The outward shift of the neighbours, maximum shift of a host atom and defect formation energy of 10 aluminium vacancies are shown below. They were computed with UPET 0.3.1 at the PET-MAD-S 1.6 level.

```json
[
  {"crystal": "AlIn2SbP2", "crystal structure": "P-3m1", "defect": "Al vacancy, cell of 23 atoms", "mean outward shift of neighbours (Å)": 0.14, "max. shift of a host atom (Å)": 0.14, "defect formation energy (eV)": 2.140},
  {"crystal": "Al3Sn", "crystal structure": "I4/mmm", "defect": "Al vacancy (site 2 of 2), cell of 31 atoms", "mean outward shift of neighbours (Å)": -0.03, "max. shift of a host atom (Å)": 0.15, "defect formation energy (eV)": -0.053},
  {"crystal": "Al5W", "crystal structure": "P6_322", "defect": "Al vacancy (site 2 of 3), cell of 35 atoms", "mean outward shift of neighbours (Å)": -0.04, "max. shift of a host atom (Å)": 0.09, "defect formation energy (eV)": 1.613},
  {"crystal": "ThAl8Pd4", "crystal structure": "I4/mmm", "defect": "Al vacancy (10-fold site), cell of 25 atoms", "mean outward shift of neighbours (Å)": -0.04, "max. shift of a host atom (Å)": 0.11, "defect formation energy (eV)": 1.659},
  {"crystal": "Al4Ag3", "crystal structure": "I4/mmm", "defect": "Al vacancy (next to 4 Ag and 8 Al), cell of 34 atoms", "mean outward shift of neighbours (Å)": -0.04, "max. shift of a host atom (Å)": 0.06, "defect formation energy (eV)": 0.713},
  {"crystal": "Al2AgPd", "crystal structure": "Heusler", "defect": "Al vacancy, cell of 31 atoms", "mean outward shift of neighbours (Å)": -0.06, "max. shift of a host atom (Å)": 0.21, "defect formation energy (eV)": 0.408},
  {"crystal": "Al7Cu", "crystal structure": "Pmmm", "defect": "Al vacancy (site 1 of 4), cell of 31 atoms", "mean outward shift of neighbours (Å)": -0.06, "max. shift of a host atom (Å)": 0.48, "defect formation energy (eV)": 0.677},
  {"crystal": "AlGaSbAs", "crystal structure": "R3m", "defect": "Al vacancy, cell of 27 atoms", "mean outward shift of neighbours (Å)": -0.13, "max. shift of a host atom (Å)": 0.32, "defect formation energy (eV)": 3.371},
  {"crystal": "GaAlSb2", "crystal structure": "Pm", "defect": "Al vacancy (site 1 of 3), cell of 23 atoms", "mean outward shift of neighbours (Å)": -0.22, "max. shift of a host atom (Å)": 0.27, "defect formation energy (eV)": 2.663},
  {"crystal": "AlB2As2P", "crystal structure": "P3m1", "defect": "Al vacancy (site 2 of 2), cell of 47 atoms", "mean outward shift of neighbours (Å)": -0.26, "max. shift of a host atom (Å)": 0.33, "defect formation energy (eV)": 1.260}
]
```

- The smallest outward shift of the neighbours is found for the Al vacancy in AlB2As2P, with −0.26 Å. The largest is found for the Al vacancy in AlIn2SbP2, with 0.14 Å.
- The table shows a tendency. The larger the maximum shift of a host atom, the smaller the outward shift of the neighbours, in most cases.
- The Al vacancy in AlIn2SbP2 goes against this tendency when set beside the Al vacancy in Al4Ag3. Its maximum shift of a host atom is larger (0.14 Å against 0.06 Å). Its outward shift of the neighbours is larger (0.14 Å against −0.04 Å).

The defects are neutral. Their energies are for atoms exchanged with the pure elements.